## Maximum atomic spin moments for a set of crystals of space group Pmmm

Calculated maximum atomic spin moments are tabulated for 8 crystals of space group Pmmm. Calculations were done with LAK in VASP 6.6.1. The geometries used here come from an earlier relaxation with PBEsol. Mean atomic masses are taken from the formulas, not from the calculations.

| crystal | max. spin moment of an atom (μB) | mean atomic mass (u) |
|---|---|---|
| MnFe2Pd5Pt4 | 4.059 | 123.3 |
| Mn2FePd3 | 4.048 | 80.8 |
| Ti2NbVO8 | 1.385 | 30.6 |
| TiNb2MoO8 | 1.733 | 38.1 |
| Fe2CoNi4Pt | 3.212 | 75.1 |
| TiNb2VO8 | 1.579 | 34.4 |
| MnFeNiPd | 3.793 | 69.0 |
| FeCoCuPd | 3.248 | 71.2 |

A tendency is seen: as the mean atomic mass rises, the maximum atomic spin moment mostly rises with it. Against this trend, the maximum atomic spin moment of Fe2CoNi4Pt (3.212 μB) is smaller than that of MnFeNiPd (3.793 μB), even though the mean atomic mass of Fe2CoNi4Pt (75.1 u) is higher than that of MnFeNiPd (69.0 u). Of all entries, MnFe2Pd5Pt4 has the largest maximum atomic spin moment (4.059 μB) and Ti2NbVO8 the smallest (1.385 μB). The 3 crystals that contain niobium have a mean maximum atomic spin moment of 1.566 μB, the others a mean of 3.672 μB.